The density and volume per atom of crystals that contain titanium

The table below lists the calculated density and volume per atom of 8 crystals that contain titanium, obtained with PBEsol in GPAW 26.7.0. The mean atomic mass is included for reference. It follows from the formula and is not an outcome of the calculations.

| crystal | mean atomic mass (u) | density (g/cm³) | volume per atom (Å³) |
|---|---|---|---|
| TiTaSi4 (C2/m) | 57 | 6.6 | 14.35 |
| TiTa2PbSe8 (Cm) | 104 | 6.5 | 26.52 |
| TiMoH (Cm) | 48 | 7.3 | 11.05 |
| Ti2WSi6 (C222) | 50 | 6.1 | 13.63 |
| TiTa (Cmmm) | 114 | 11.1 | 17.06 |
| Ti4InGeC2 (P-6m2) | 50 | 6.0 | 13.83 |
| Hf4TiSi5 (Immm) | 90 | 8.2 | 18.19 |
| BaTiAl2O6 (R32) | 34 | 5.2 | 10.77 |

Looking down the table, the crystals with a larger volume per atom mostly show a higher mean atomic mass as well. Not every crystal follows this pattern. Compare TiTa2PbSe8 and TiTa, whose volume per atom values are 26.52 Å³ and 17.06 Å³, respectively. Although the volume per atom of TiTa2PbSe8 is larger, its mean atomic mass (104 u) is lower than that of TiTa (114 u). Of all entries, TiTa2PbSe8 shows the largest volume per atom, 26.52 Å³, and BaTiAl2O6 the smallest, 10.77 Å³. Splitting the table helps here: the 3 crystals that contain tantalum average 19.31 Å³ in volume per atom, the remaining ones 13.49 Å³. These calculations cannot show whether all of the crystals here can be made, and a few of them exist only on paper so far.